### Films that contain tin, with calculated mean nearest-neighbour distance, electron affinity and ionisation energy

The mean nearest-neighbour distance, electron affinity and ionisation energy listed here for 16 films that contain tin are calculated values. We obtained them with PBEsol in VASP.

| crystal | crystal structure | film | mean nearest-neighbour distance (Å) | electron affinity (eV) | ionisation energy (eV) |
|---|---|---|---|---|---|
| Sc2Ni2SnTe(11-20) | R3m | 4.3 Å | 2.42 | 3.59 | 3.821 |
| Ge3Sn2Te5(11-20) | – | 10 Å, Sn at the surface | 2.83 | 4.11 | 4.219 |
| GeSnS2(010) | Cm | 5.8 Å | 2.43 | 4.00 | 4.334 |
| SnS(110) | rock salt | 12.2 Å | 2.65 | 3.82 | 4.357 |
| Si2GeSnC2(11-20) | P3m1 | 7.0 Å | 1.97 | 4.31 | 4.432 |
| Sn7Se5S2(110) | C2/m | 8.1 Å | 2.68 | 4.15 | 4.773 |
| MgSnO2(010) | P2_1/m | 3.6 Å | 2.00 | 3.02 | 4.774 |
| SnGeSiC(11-20) | P3m1 | 3.7 Å | 1.99 | 4.09 | 4.839 |
| NaSnS2(11-20) | R-3m | 7.7 Å | 2.58 | 3.70 | 4.876 |
| WSnTe2S2(110) | Imm2 | 10.7 Å | 2.51 | 4.81 | 4.905 |
| MgSnSb2(11-20) | R3m | 4.6 Å | 2.74 | 4.25 | 5.088 |
| ZnSnP2(110) | I-42d | 4.0 Å | 2.36 | 4.28 | 5.388 |
| Sr2TiSnO6(100) | I4/m | 5.6 Å | 2.01 | 2.44 | 5.500 |
| Na2CdSnSe4(010) | C2/m | 4.0 Å | 2.65 | 3.55 | 5.623 |
| Cs2SnCl6(111) | Fm-3m | 11.9 Å | 2.71 | 4.05 | 6.838 |
| SnO2(100) | Pbcn | 4.7 Å | 1.98 | 6.52 | 7.904 |

SnO2(100) has the largest electron affinity in the table, at 6.52 eV. The smallest electron affinity belongs to Sr2TiSnO6(100), at 2.44 eV. Knowing the ionisation energy of a crystal in this table tells you little about its electron affinity.